Here we have 11 crystals that contain indium, and for each of them the density, maximum zone-centre phonon frequency without LO shift and volume per atom as calculated with PET-OMat-S. The calculations were run in UPET.

| crystal | structure | density (g/cm³) | max. phonon at Γ, no LO shift (cm⁻¹) | volume per atom (Å³) |
|---|---|---|---|---|
| YScInN3 | Cm | 6.1 | 585.3 | 13.1 |
| InNiO3 | P4mm | 6.1 | 671.8 | 12.1 |
| GaIn4Sb5 | R3m | 5.4 | 191.5 | 35.3 |
| KNaInHg | P4/nmm | 4.8 | 142.0 | 32.9 |
| In4Ni | I4/mmm | 7.5 | 143.8 | 22.9 |
| Al3In3PN5 | P3m1 | 5.0 | 710.7 | 14.4 |
| Sc4AlInN6 | C2/m | 5.0 | 659.6 | 11.3 |
| In3Cu2Au2Sn | Pmm2 | 10.1 | 161.6 | 20.3 |
| Al2InN3 | I4/mmm | 5.7 | 709.0 | 10.2 |
| In4Ni3Sn | P4mm | 8.3 | 166.4 | 18.9 |
| Al3In | I4/mmm | 4.2 | 234.2 | 19.3 |

In this set, the maximum zone-centre phonon frequency without LO shift does not follow the density in any recognisable way. If we separate out the 4 crystals that contain aluminium, their mean density is 5.0 g/cm³, against 6.9 g/cm³ for the rest.